The density of states near the Fermi level, mean nearest-neighbour distance and density of 13 crystals of space group P4/mmm were obtained from PBEsol calculations performed with GPAW and are collected in the table. The mean atomic mass was determined from the formula of each crystal, not from the calculations.

```
crystal    DOS within 0.2 eV of the Fermi level (states/eV per atom)  mean atomic mass (u)  mean nearest-neighbour distance (Å)  density (g/cm³)
TiZnAu6                                                        0.883                 161.9                                 2.83           16.033
TiTaRu2                                                        0.778                 107.7                                 2.66           12.099
Hf2VNi                                                         1.149                 116.7                                 2.76           11.893
Fe4Co3Pt                                                       0.709                  74.4                                 2.45           10.564
Nb2RuMo                                                        0.467                  95.7                                 2.74           10.032
Al2CoPt                                                        0.356                  77.0                                 2.53            9.905
CoNiSn2                                                        0.678                  88.8                                 2.69            9.729
Ba2TaBiO6                                                      0.105                  76.1                                 2.25            8.054
ZnHgSeS                                                        0.290                  94.3                                 2.68            7.995
La2TiRuO6                                                      0.258                  52.3                                 2.09            7.215
Mn2ZnAl                                                        0.683                  50.6                                 2.59            6.575
AlGeAsSe                                                       0.201                  63.4                                 2.68            5.389
InH2F                                                          0.068                  34.0                                 1.94            3.728
```

The extremes of the density are given by TiZnAu6 with 16.033 g/cm³ at the upper end and by InH2F with 3.728 g/cm³ at the lower end. Where the density is higher, the mean atomic mass is mostly higher too. Fe4Co3Pt goes against this: its density is higher than that of ZnHgSeS (10.564 g/cm³ against 7.995 g/cm³), yet its mean atomic mass is lower (74.4 u against 94.3 u). That ZnHgSeS is less dense than Fe4Co3Pt while having heavier atoms is accounted for by the volume per atom alone. It is 19.58 Å³ for ZnHgSeS and 11.70 Å³ for Fe4Co3Pt, and density is the mean atomic mass divided by this volume. When the crystals are divided according to whether they contain titanium, mean densities of 11.782 g/cm³ (for the 3 that do) and 8.386 g/cm³ (for the others) are found. It should be kept in mind that the synthesis of all these crystals is not demonstrated by such calculations, and some are known only on paper.